For 9 films that contain tin, the density of states near the Fermi level and work function were calculated with LDA in PySCF. The results are given below. The calculations use geometries relaxed earlier with PBEsol.

| crystal | crystal structure | film | DOS within 0.2 eV of the Fermi level (states/eV per atom) | work function (eV) |
|---|---|---|---|---|
| Ca2GaSn(010) | Amm2 | 6.8 Å | 0.70 | 3.400 |
| Cu2Sn3(0001) | – | 13 Å, Sn at the surface | 0.51 | 4.362 |
| SnBi(001) | – | 10 Å, Sn at the surface | 0.54 | 4.371 |
| GaSn2Bi3(001) | – | 10 Å, Ga at the surface | 0.47 | 4.515 |
| SiSn3(110) | I-42d | 8.4 Å | 0.43 | 4.578 |
| AuSn3(110) | P4/mmm | 8.4 Å | 0.67 | 4.601 |
| CuAg2Sn(100) | Pmn2_1 | 9.2 Å | 0.26 | 4.856 |
| Mo3Sn(0001) | – | 9 Å, Sn at the surface | 0.48 | 5.080 |
| CdMo6Sn(0001) | – | 9 Å, Cd at the surface | 0.90 | 5.383 |

The density of states near the Fermi level ranges from 0.26 states/eV per atom for CuAg2Sn(100) to 0.90 states/eV per atom for CdMo6Sn(0001). In this set, the density of states near the Fermi level does not follow the work function in any clear way.